Calculated band gap and mean nearest-neighbour distance: crystals that contain arsenic

The table below lists the band gap and mean nearest-neighbour distance of 19 crystals that contain arsenic, calculated with LDA in CP2K. You do not need a calculation for the mean atomic mass: it is determined by the formula alone.

```
crystal,mean atomic mass (u),band gap (eV),mean nearest-neighbour distance (Å)
LaY3As4 (Pm-3m),88.2,0.00,2.900
CaMg2SbAs (P3m1),57.1,1.07,2.784
In5Sb4As (R3m),113.6,0.00,2.741
In3AsP2 (I-4m2),80.2,0.17,2.549
Mn2SbAs (P-6m2),76.6,0.00,2.531
Al5InSbAs5 (Pm),62.2,0.98,2.468
AlGa3In2As6 (P3m1),76.3,0.00,2.462
AlGa4InAs6 (Cm),72.5,0.47,2.444
Al3Ga2As5 (C2),59.5,1.41,2.436
AlInAsP (Pmn2_1),61.9,0.84,2.434
AlGaIn2As2P2 (Pmm2),67.3,0.64,2.433
Na3AsS4 (I-43m),34.0,1.15,2.421
Ga6Sb2AsP3 (P3m1),69.1,0.00,2.401
AlGa4As3P2 (Cm),59.3,1.17,2.372
AlGaAsP (Pm),50.7,1.24,2.366
Ga4AsP3 (R3m),55.8,1.18,2.348
Ga6As4PN (Pm),63.6,0.00,2.253
Al3SbAsN (P3m1),48.6,0.00,2.206
AlB2As3 (Fmm2),45.6,0.00,1.991
```

In most cases, the crystals whose mean atomic mass is higher are also those whose mean nearest-neighbour distance is larger. One exception is Ga6Sb2AsP3, whose mean atomic mass of 69.1 u is higher than the 57.1 u of CaMg2SbAs, whilst its mean nearest-neighbour distance, 2.401 Å, is smaller than 2.784 Å. With 2.900 Å, the mean nearest-neighbour distance of LaY3As4 is the largest in this table. The mean nearest-neighbour distance of AlB2As3, 1.991 Å, is the smallest.